# Point defects in crystals that contain gallium: calculated defect formation energy, outward shift of the neighbours and maximum shift of a host atom

Using PBEsol in the unnamed plane-wave code, we calculate the defect formation energy, outward shift of the neighbours and maximum shift of a host atom for each of 7 point defects in crystals that contain gallium. The table shows the values.

| crystal | crystal structure | defect | defect formation energy (eV) | mean outward shift of neighbours (Å) | max. shift of a host atom (Å) |
|---|---|---|---|---|---|
| GaIn5SbAs5 | P3m1 | Ga-on-In antisite (site 5 of 5), cell of 48 atoms | -0.1 | -0.1 | 0.1 |
| Al2Ga4As5N | Pm | As vacancy (site 2 of 5), cell of 23 atoms | 2.7 | -0.2 | 0.6 |
| ThGaRh | P-62m | Ga-on-Rh antisite (next to 3 Ga and 6 Th), cell of 27 atoms | 1.2 | 0.1 | 0.1 |
| GaCuO2 | Pna2_1 | O vacancy (site 1 of 2), cell of 31 atoms | 2.7 | -0.2 | 0.9 |
| AlGa2Sb3 | P3m1 | Sb vacancy (site 2 of 6), cell of 35 atoms | 2.7 | -0.6 | 1.2 |
| GaInAs2 | P-4m2 | In vacancy (site 2 of 2), cell of 23 atoms | 3.2 | -0.4 | 0.5 |
| GaB2As2N | P3m1 | B-on-Ga antisite, cell of 54 atoms | 1.6 | -0.3 | 0.3 |

- The In vacancy in GaInAs2 has the highest defect formation energy in the table, 3.2 eV, and the Ga-on-In antisite in GaIn5SbAs5 has the lowest defect formation energy, -0.1 eV.
- In most cases, a larger maximum shift of a host atom goes with a higher defect formation energy.
- The O vacancy in GaCuO2 and the In vacancy in GaInAs2 go against this tendency: the O vacancy in GaCuO2 has the larger maximum shift of a host atom (0.9 Å against 0.5 Å), yet its defect formation energy is lower, 2.7 eV against 3.2 eV.

All defects here are neutral. Their energies assume that atoms are exchanged with the pure elements.